Results for sheets that contain tellurium: interlayer binding energy, mean nearest-neighbour distance and layer spacing

We calculated the interlayer binding energy, mean nearest-neighbour distance and layer spacing of 9 sheets that contain tellurium with r2SCAN+D3(BJ), using GPAW, and collect the results here.

| crystal | form | binding energy of the two layers (J/m²) | mean nearest-neighbour distance (Å) | layer spacing (Å) |
|---|---|---|---|---|
| Bi2TeSe2 | turned 180°, Se over Te | 0.304 | 2.938 | 10.0692 |
| ScSbTe3 | parallel, Te over Sb | 0.294 | 2.927 | 10.4347 |
| HgPbTe2 | parallel, Te over Te | 0.148 | 2.884 | 9.4092 |
| HfTeSe | turned 180°, Se over Te | 0.205 | 2.739 | 7.1755 |
| ZnSnTe2 | parallel, Te over Zn | 0.256 | 2.700 | 8.4407 |
| GaInTeSe | turned 180°, Te over Se | 0.152 | 2.628 | 9.2082 |
| Ti2PTe2 | turned 180°, Te over P | 0.450 | 2.591 | 9.6614 |
| WTeS | turned 180°, S over a hollow | 0.410 | 2.520 | 6.7554 |
| MoTeS | parallel, Te over S | 0.297 | 2.518 | 7.2051 |

- The layer spacing is largest for ScSbTe3, with 10.4347 Å, and smallest for WTeS, with 6.7554 Å.
- Crystals with a larger layer spacing mostly have a larger mean nearest-neighbour distance as well, though the trend is not strict.
- One exception is Ti2PTe2, with a layer spacing of 9.6614 Å and a mean nearest-neighbour distance of 2.591 Å, compared with HfTeSe, with a layer spacing of 7.1755 Å and a mean nearest-neighbour distance of 2.739 Å. Its layer spacing is larger, but its mean nearest-neighbour distance is smaller.